Here are 9 crystals of three elements with their effective hole mass and band gap. Every value comes from a PBE calculation run in CP2K 2026.2. Before these calculations, the structures had been relaxed with r2SCAN.

| crystal | structure | hole mass (mₑ) | band gap (eV) |
|---|---|---|---|
| Zr3HfS8 | Amm2 | 0.39 | 0.9 |
| FeSbO3 | R3m | 1.53 | 1.0 |
| Y2Mg3Sb4 | P-43m | 0.34 | 1.0 |
| LuNbO4 | P-4m2 | 1.43 | 1.4 |
| CsCu2I3 | Cmcm | 1.40 | 2.0 |
| MgTiO3 | C2/m | 2.27 | 2.8 |
| AlGa3O6 | R3 | 1.49 | 3.4 |
| TiSi2O6 | C222 | 2.02 | 4.2 |
| CaCO3 | R-3c | 2.57 | 5.1 |

Of all the crystals here, CaCO3 has the largest effective hole mass (2.57 mₑ) and Y2Mg3Sb4 the smallest (0.34 mₑ). Look down the table and a trend appears: crystals whose effective hole mass is larger usually have a band gap that is larger. Not every crystal fits. FeSbO3 has an effective hole mass of 1.53 mₑ and CsCu2I3 one of 1.40 mₑ, so the effective hole mass of FeSbO3 is larger. Yet the band gap of FeSbO3 is smaller: 1.0 eV against 2.0 eV.

Band gaps calculated with PBE usually come out smaller than measured ones.